What you see in the table are the density of states near the Fermi level and Fermi velocity of 11 crystals of three elements, calculated with PBE using FLEUR. We took the structures as relaxed with LDA and did not relax them again. The mean atomic mass is just the formula's atomic masses averaged, so it is not an output of the calculations.

```
crystal,structure,DOS within 0.2 eV of the Fermi level (states/eV per atom),mean atomic mass (u),mean Fermi velocity (×10⁵ m/s)
CoRhRu2,P2/m,1.13,91,4.613
ZnNiPd2,Pmm2,0.94,84,2.684
Fe2NiCu,Cm,0.77,58,3.217
NiSiAs,half-Heusler,0.57,54,5.821
Ru2PS,Pmm2,0.57,66,3.321
TaVSi2,Pmmm,0.57,72,5.295
ZrNbSi2,Pmmm,0.56,60,5.185
WBrO2,P4/mmm,0.45,74,5.837
TaWC2,R-3m,0.36,97,7.687
Li2AlAg,Heusler,0.29,37,10.708
SiGeSn2,R3m,0.18,85,4.659
```

If you scan the density of states near the Fermi level column, the top value belongs to CoRhRu2 with 1.13 states/eV per atom and the bottom value to SiGeSn2 with 0.18 states/eV per atom. As a rough pattern, crystals with a higher Fermi velocity tend to have a lower density of states near the Fermi level, though not every pair follows it. NiSiAs and SiGeSn2 go against the trend. NiSiAs has the higher Fermi velocity of the two (5.821 ×10⁵ m/s versus 4.659 ×10⁵ m/s), but its density of states near the Fermi level of 0.57 states/eV per atom is higher than the 0.18 states/eV per atom we get for SiGeSn2. Comparing CoRhRu2 with Fe2NiCu likewise goes against the trend. With 4.613 ×10⁵ m/s, CoRhRu2 has a higher Fermi velocity than Fe2NiCu at 3.217 ×10⁵ m/s, but CoRhRu2 ends up with a density of states near the Fermi level of 1.13 states/eV per atom, which is higher than the 0.77 states/eV per atom we get for Fe2NiCu. If we split the table, the 3 crystals that contain nickel average 0.76 states/eV per atom in density of states near the Fermi level, and the others average 0.51 states/eV per atom. CoRhRu2 and SiGeSn2 have nearly the same Fermi velocity, 4.613 ×10⁵ m/s and 4.659 ×10⁵ m/s, but their density of states near the Fermi level differs clearly: 1.13 states/eV per atom against 0.18 states/eV per atom.